**Results for silicon vacancies in crystals that contain tin: density of states near the Fermi level, outward shift of the neighbours and defect formation energy**

This section reports density of states near the Fermi level, outward shift of the neighbours and defect formation energy of 11 silicon vacancies in crystals that contain tin, computed with PBEsol in VASP.

| crystal | crystal structure | defect | DOS within 0.4 eV of the Fermi level (states/eV per atom) | mean outward shift of neighbours (Å) | defect formation energy (eV) |
|---|---|---|---|---|---|
| Si5GeSnC5 | P3m1 | Si vacancy (site 2 of 5), cell of 35 atoms | 0.19 | 0.390 | 5.72 |
| Si3GeSnC3 | P3m1 | Si vacancy (next to 4 C), cell of 31 atoms | 0.17 | 0.203 | 4.20 |
| Si2GeSnC2 | P3m1 | Si vacancy (4-fold site), cell of 23 atoms | 0.20 | -0.050 | 1.04 |
| Si7Sn | P3m1 | Si vacancy (site 3 of 7), cell of 31 atoms | 0.19 | -0.216 | 2.97 |
| Si5Sn | P-3m1 | Si vacancy (site 1 of 5), cell of 35 atoms | 0.16 | -0.302 | 3.02 |
| Si4Ge5Sn | R3m | Si vacancy (site 3 of 4), cell of 29 atoms | 0.21 | -0.302 | 2.47 |
| SiGe5Sn2 | R3m | Si vacancy, cell of 31 atoms | 0.20 | -0.320 | 1.28 |
| SiSn | R3m | Si vacancy (site 2 of 5), cell of 29 atoms | 0.23 | -0.384 | 1.89 |
| Si3Sn2 | R3m | Si vacancy (site 6 of 6), cell of 29 atoms | 0.20 | -0.459 | 1.54 |
| SiGe3Sn4 | P3m1 | Si vacancy, cell of 31 atoms | 0.26 | -0.473 | -0.01 |
| Si4Ge3Sn | P3m1 | Si vacancy (next to 4 Si), cell of 31 atoms | 0.20 | -0.550 | 2.35 |

- In general, the defect formation energy is lower where the density of states near the Fermi level is higher. The relation is a tendency, not a rule.
- A counterexample is the Si vacancy in SiSn against the Si vacancy in Si2GeSnC2: its density of states near the Fermi level is higher (0.23 states/eV per atom against 0.20 states/eV per atom), but its defect formation energy of 1.89 eV is higher than the 1.04 eV of the Si vacancy in Si2GeSnC2.
- For the 3 crystals in the table that contain carbon, the defect formation energy averages 3.65 eV. The remaining crystals average 1.94 eV.

Only neutral defects are considered. Atoms are exchanged with the pure elements.